### A table of crystals of space group P-4m2 with their band gap, mean nearest-neighbour distance and density

For 9 crystals of space group P-4m2, the band gap, mean nearest-neighbour distance and density were calculated with PBE, using CP2K, and are collected in the table that follows. The column of mean atomic masses is derived from the formulas and not from the calculations.

```
crystal     band gap (eV)  mean atomic mass (u)  mean nearest-neighbour distance (Å)  density (g/cm³)
SiC3                 1.65                  16.0                                 1.70            3.295
NbAlO4               2.11                  30.6                                 1.91            5.045
ZrSnO4               1.60                  45.7                                 2.07            6.317
HfTiS4               0.27                  59.1                                 2.47            5.079
BiSbO4               0.00                  65.8                                 2.24            7.987
Ca2MgGe2Pb           0.00                  76.2                                 3.04            4.331
HfSnC2               0.59                  80.3                                 2.19            8.081
ZrHf2NbSe8           0.00                  97.7                                 2.68            6.884
GaInSb2              0.00                 107.0                                 2.77            5.288
```

In most cases, the crystals whose band gap is larger are those whose mean nearest-neighbour distance is smaller. Consider, as a counterexample, NbAlO4 and SiC3. The band gap is 2.11 eV for NbAlO4 and 1.65 eV for SiC3, whereas the mean nearest-neighbour distance is 1.91 Å and 1.70 Å, so the mean nearest-neighbour distance of NbAlO4 is larger despite its larger band gap. Grouping the table, we obtain a mean band gap of 1.24 eV for the 3 crystals that contain oxygen and of 0.42 eV for all others.